The table below lists the density and lattice parameter a of 13 crystals of space group Pmm2 that contain lead, calculated with LDA in CP2K 2026.2. Unlike the other columns, the mean atomic mass comes from the formula alone, not from the calculations.

| crystal | density (g/cm³) | mean atomic mass (u) | a (Å) |
|---|---|---|---|
| SnPbTe2 | 7.68 | 145.3 | 4.454 |
| HgPbSeS | 7.07 | 129.7 | 4.293 |
| CdPbSeS | 5.91 | 107.7 | 4.255 |
| SnPbSe2 | 7.59 | 121.0 | 4.209 |
| MgPbSeS | 4.86 | 85.6 | 4.182 |
| Pb2SeS | 8.45 | 131.4 | 4.180 |
| SiGe2Pb | 6.42 | 95.1 | 4.088 |
| PbSnS2 | 6.76 | 97.5 | 4.064 |
| Si4Ge6SnPb | 5.31 | 72.8 | 4.003 |
| ZrTiPb2O6 | 8.19 | 64.9 | 3.975 |
| TiSnPb2O6 | 8.83 | 67.7 | 3.939 |
| ZrTi2Pb3O9 | 8.19 | 63.5 | 3.930 |
| Sn3PbO4 | 7.56 | 78.4 | 3.815 |

Of all the crystals in the table, SnPbTe2 has the largest lattice parameter a (4.454 Å) and Sn3PbO4 has the smallest lattice parameter a (3.815 Å). There is a general trend for the lattice parameter a and the mean atomic mass to rise together, although it does not hold for every crystal. CdPbSeS goes against the trend when set beside Pb2SeS. Its lattice parameter a is larger, 4.255 Å against 4.180 Å, while its mean atomic mass is lower, 107.7 u against 131.4 u. With almost equal lattice parameter a, 4.182 Å for MgPbSeS and 4.180 Å for Pb2SeS, the two crystals still differ clearly in mean atomic mass: 85.6 u and 131.4 u.

A calculation of this type does not establish that a crystal can be made, and several of the crystals here exist only on paper.